Listed below are the maximum atomic spin moment and change in volume per atom of 7 cobalt-doped crystals that contain oxygen. The numbers come from calculations with PBE as the method and the unnamed code as the code.

```json
[
  {"crystal": "AlNi2O4", "crystal structure": "I4_1/amd", "defect": "Co-doped, cell of 28 atoms", "max. spin moment of an atom (μB)": 1.4, "change in volume (%)": -0.592},
  {"crystal": "CrFeO3", "crystal structure": "R-3", "defect": "Co-doped, cell of 40 atoms", "max. spin moment of an atom (μB)": 3.5, "change in volume (%)": -0.513},
  {"crystal": "InCuO2", "crystal structure": "R-3m", "defect": "Co-doped, cell of 28 atoms", "max. spin moment of an atom (μB)": 2.7, "change in volume (%)": -2.825},
  {"crystal": "TiTaO4", "crystal structure": "I4_1md", "defect": "Co-doped, cell of 36 atoms", "max. spin moment of an atom (μB)": 1.9, "change in volume (%)": -0.427},
  {"crystal": "FeRuBi2O6", "crystal structure": "R3", "defect": "Co-doped, cell of 40 atoms", "max. spin moment of an atom (μB)": 3.5, "change in volume (%)": 0.689},
  {"crystal": "NaLiTaNbO6", "crystal structure": "R3", "defect": "Co-doped, cell of 40 atoms", "max. spin moment of an atom (μB)": 2.0, "change in volume (%)": -0.034},
  {"crystal": "NaMnO2", "crystal structure": "P2/c", "defect": "Co-doped, cell of 32 atoms", "max. spin moment of an atom (μB)": 3.1, "change in volume (%)": -0.848}
]
```

Sorting by maximum atomic spin moment does not put the change in volume per atom values into any recognisable order.